Each row holds one of 16 crystals with the cubic Laves structure. The columns give the density and mean nearest-neighbour distance, calculated with PBE in VASP.

```json
[
  {"crystal": "CdPt2", "density (g/cm³)": 15.366, "mean nearest-neighbour distance (Å)": 2.832},
  {"crystal": "TaCu2", "density (g/cm³)": 12.297, "mean nearest-neighbour distance (Å)": 2.591},
  {"crystal": "HfNi2", "density (g/cm³)": 11.849, "mean nearest-neighbour distance (Å)": 2.588},
  {"crystal": "V2W", "density (g/cm³)": 11.126, "mean nearest-neighbour distance (Å)": 2.613},
  {"crystal": "LuNi2", "density (g/cm³)": 10.893, "mean nearest-neighbour distance (Å)": 2.651},
  {"crystal": "HfCr2", "density (g/cm³)": 10.557, "mean nearest-neighbour distance (Å)": 2.649},
  {"crystal": "TaV2", "density (g/cm³)": 10.348, "mean nearest-neighbour distance (Å)": 2.667},
  {"crystal": "Cd2Bi", "density (g/cm³)": 9.211, "mean nearest-neighbour distance (Å)": 3.198},
  {"crystal": "CdAg2", "density (g/cm³)": 8.976, "mean nearest-neighbour distance (Å)": 2.939},
  {"crystal": "ZrMo2", "density (g/cm³)": 8.544, "mean nearest-neighbour distance (Å)": 2.844},
  {"crystal": "CaRh2", "density (g/cm³)": 7.546, "mean nearest-neighbour distance (Å)": 2.828},
  {"crystal": "RbBi2", "density (g/cm³)": 7.278, "mean nearest-neighbour distance (Å)": 3.635},
  {"crystal": "ZrV2", "density (g/cm³)": 6.450, "mean nearest-neighbour distance (Å)": 2.750},
  {"crystal": "ErAl2", "density (g/cm³)": 6.051, "mean nearest-neighbour distance (Å)": 2.939},
  {"crystal": "DyAl2", "density (g/cm³)": 5.845, "mean nearest-neighbour distance (Å)": 2.952},
  {"crystal": "KP2", "density (g/cm³)": 2.730, "mean nearest-neighbour distance (Å)": 2.951}
]
```

A larger mean nearest-neighbour distance tends to go with a lower density. The rule does not hold for every pair. CdPt2 and HfCr2 go against this tendency. CdPt2 has the larger mean nearest-neighbour distance of the two (2.832 Å against 2.649 Å). Yet its density is higher (15.366 g/cm³ against 10.557 g/cm³). CdAg2 and KP2 have nearly the same mean nearest-neighbour distance, at 2.939 Å and 2.951 Å. Their values of the density differ clearly, at 8.976 g/cm³ and 2.730 g/cm³. The mean nearest-neighbour distance ranges from 2.588 Å for HfNi2 to 3.635 Å for RbBi2.